Drude plasma energy, product of resistivity and mean free path and formation energy for a set of crystals of space group Fm-3m

For 10 crystals of space group Fm-3m we computed the Drude plasma energy, product of resistivity and mean free path and formation energy at the PBEsol level in VASP. The results are given in the following table. The mean atomic mass is not a calculated result. It follows directly from the formula.

```
crystal	mean atomic mass (u)	Drude plasma energy (eV)	resistivity × mean free path (×10⁻¹⁶ Ω m²)	formation energy (eV/atom)
Fe3Si	48.91	3.9	9.6	-0.3933
AlCu3	54.41	9.2	7.1	-0.1800
GaFe3	59.31	4.1	11.4	-0.1247
NbFe3	65.11	3.8	15.5	-0.0796
Fe3Sn	71.56	5.2	8.3	0.0431
Ru3Si	82.82	4.6	7.3	0.0254
Nb3Fe	83.64	5.1	9.9	-0.0138
HfZn3	93.66	4.4	17.7	-0.0893
KBa3	112.77	2.4	24.0	0.1276
RbW3	159.25	5.4	10.8	2.0032
```

For the product of resistivity and mean free path, the range runs from 7.1 ×10⁻¹⁶ Ω m² for AlCu3 up to 24.0 ×10⁻¹⁶ Ω m² for KBa3. The Drude plasma energy and the product of resistivity and mean free path mostly move in opposite directions here. A crystal with a higher Drude plasma energy usually has a smaller product of resistivity and mean free path. One exception is RbW3 compared with Ru3Si: RbW3 has the higher Drude plasma energy of the two (5.4 eV against 4.6 eV), yet its product of resistivity and mean free path is larger (10.8 ×10⁻¹⁶ Ω m² against 7.3 ×10⁻¹⁶ Ω m²). Likewise, HfZn3 has a higher Drude plasma energy than Fe3Si (4.4 eV vs. 3.9 eV) but a product of resistivity and mean free path that is larger (17.7 ×10⁻¹⁶ Ω m² vs. 9.6 ×10⁻¹⁶ Ω m²).